Table of density of states near the Fermi level and work function for films with (010) faces that contain nitrogen

Below, 9 films with (010) faces that contain nitrogen are listed together with their density of states near the Fermi level and work function. All values were obtained from calculations with PBEsol in VASP 6.6.1. Before the present calculations, all structures had been relaxed using PBE.

\begin{tabular}{lrrrr}
\hline
crystal & crystal structure & film & DOS within 0.2 eV of the Fermi level (states/eV per atom) & work function (eV) \\
\hline
Zr3CN2(010) & Immm & 9.3 Å & 0.24 & 2.6 \\
ZrTi2N3(010) & Immm & 8.8 Å & 0.49 & 2.7 \\
ZrTiNbN3(010) & Imm2 & 8.9 Å & 0.50 & 2.7 \\
ZrTi3N4(010) & C2/m & 7.7 Å & 0.53 & 3.0 \\
Nb3CN2(010) & Immm & 4.4 Å & 0.57 & 3.3 \\
Ti2CrN3(010) & Immm & 8.4 Å & 0.37 & 3.5 \\
Ta3CN2(010) & Amm2 & 18.5 Å & 0.35 & 4.5 \\
Ta2WCN2(010) & Amm2 & 18.4 Å & 0.35 & 4.5 \\
W2MoN3(010) & Cm & 8.6 Å & 0.56 & 4.5 \\
\hline
\end{tabular}

The 4 crystals that contain zirconium have a mean work function of 2.8 eV, against 4.1 eV for the remaining ones. The work function shows no clear dependence on the density of states near the Fermi level among these crystals.